# Overview of the calculated change in volume per atom, distance to the site's neighbours and substitution energy of sulfur-doped crystals that contain antimony

The table lists the calculated change in volume per atom, distance to the site's neighbours and substitution energy of 7 sulfur-doped crystals that contain antimony. All values were obtained with PBE in the unnamed plane-wave code.

```
crystal    crystal structure                     defect  change in volume (%)  mean distance to neighbours (Å)  substitution energy (eV)
Ga4Sb2AsP                 Pm  S-doped, cell of 32 atoms                 0.918                            2.528                      0.21
Al2SbAs                   Cm  S-doped, cell of 24 atoms                -0.076                            2.553                      0.30
GeSb2Te4                 R3m  S-doped, cell of 28 atoms                -0.371                            2.700                      0.02
Ga7Sb6As                 R3m  S-doped, cell of 42 atoms                -0.599                            2.557                     -0.08
Ga4Bi3Sb                I4mm  S-doped, cell of 32 atoms                -0.672                            2.551                     -0.71
Cu3SbSe4               I-42m  S-doped, cell of 32 atoms                -0.963                            2.353                     -0.09
La4BiSb3               Pm-3m  S-doped, cell of 32 atoms                -1.764                            3.165                     -2.06
```

The change in volume per atom does not follow the distance to the site's neighbours in any clear way for these crystals. A similar distance to the site's neighbours does not imply a similar change in volume per atom, as the comparison of S-doped Ga4Sb2AsP (2.528 Å, 0.918 %) with S-doped Ga4Bi3Sb (2.551 Å, -0.672 %) shows. The defects considered carry no charge, and the pure elements were taken as the reservoirs for exchanged atoms.